### Crystals of four elements: minimum direct gap, effective electron mass and effective hole mass

The table lists the minimum direct gap, effective electron mass and effective hole mass of 8 crystals of four elements, calculated with mBJ in VASP 6.6.1. The geometries come from an earlier relaxation with another method, r2SCAN.

```
crystal              minimum direct gap (eV)  electron mass (mₑ)  hole mass (mₑ)
Mg4ZnHgO6 (P-3m1)                        2.0               0.873            1.82
Ba3Ti2SnO9 (P4/mmm)                      2.9               0.900            1.52
Sc2AlGaO6 (P-6m2)                        5.5               0.704            1.48
Sc2AlGaSe6 (Cm)                          1.1               0.413            1.17
ScTaPb2O6 (C2/m)                         3.5               0.376            0.82
MgZn2SeS2 (I-4m2)                        3.5               0.267            0.65
LuHfNO2 (Pmma)                           2.7               0.521            0.64
Cd3Hg3SeS5 (P3m1)                        1.1               0.167            0.43
```

Crystals with a larger effective hole mass mostly have a larger effective electron mass. Compare ScTaPb2O6 and LuHfNO2: ScTaPb2O6 has the larger effective hole mass (0.82 mₑ, 0.64 mₑ), but the smaller effective electron mass (0.376 mₑ, 0.521 mₑ). The effective hole mass ranges from 0.43 mₑ for Cd3Hg3SeS5 to 1.82 mₑ for Mg4ZnHgO6. Averaged over the 3 crystals that contain selenium, the effective hole mass is 0.75 mₑ, against 1.26 mₑ for the others. Calculations of this kind do not show whether all of these crystals can be made, and some exist only on paper.